# Elastic constant C11, longitudinal speed of sound and transverse speed of sound of crystals that contain niobium

For 15 crystals that contain niobium I ran PET-OMat-S calculations in UPET to get the elastic constant C11, longitudinal speed of sound and transverse speed of sound. The values are in the table.

| crystal | structure | C11 (GPa) | longitudinal speed of sound (km/s) | transverse speed of sound (km/s) |
|---|---|---|---|---|
| NbN | WC type | 573.21 | 8.637 | 5.131 |
| K2NbSbO6 | P4/mmm | 345.75 | 7.824 | 4.735 |
| NbVO4 | P-42_1m | 254.38 | 7.759 | 3.972 |
| TiNbPC | R3m | 330.59 | 7.734 | 4.436 |
| YNbC2 | R-3m | 373.29 | 7.688 | 4.639 |
| ZrNb3C2N2 | P3m1 | 472.91 | 7.636 | 4.181 |
| Nb4CN4 | I4/m | 317.89 | 7.309 | 3.987 |
| TaNbN2 | P-3m1 | 502.93 | 7.017 | 4.029 |
| HfTaNbC3 | I4mm | 505.73 | 6.659 | 3.928 |
| Ta2NbB2 | P4/mbm | 486.71 | 6.110 | 3.571 |
| Nb3Co3SiGe2 | P-62m | 283.48 | 6.070 | 3.238 |
| NbAlWC | P-3m1 | 303.98 | 5.851 | 3.309 |
| Nb2MnFe | P4/mmm | 302.35 | 5.729 | 2.841 |
| TiNb4Ru5 | P4/mmm | 316.63 | 5.587 | 2.513 |
| TaNbW2 | P4/mmm | 307.90 | 4.477 | 1.975 |

As a rough rule, a higher longitudinal speed of sound comes with a higher transverse speed of sound in these crystals. NbVO4 and ZrNb3C2N2 do not fit the trend: longitudinal speed of sound 7.759 km/s against 7.636 km/s, yet transverse speed of sound 3.972 km/s against 4.181 km/s, so the transverse speed of sound of NbVO4 is lower. Taking only the 4 crystals that contain nitrogen, I get a mean longitudinal speed of sound of 7.650 km/s. The others give 6.499 km/s.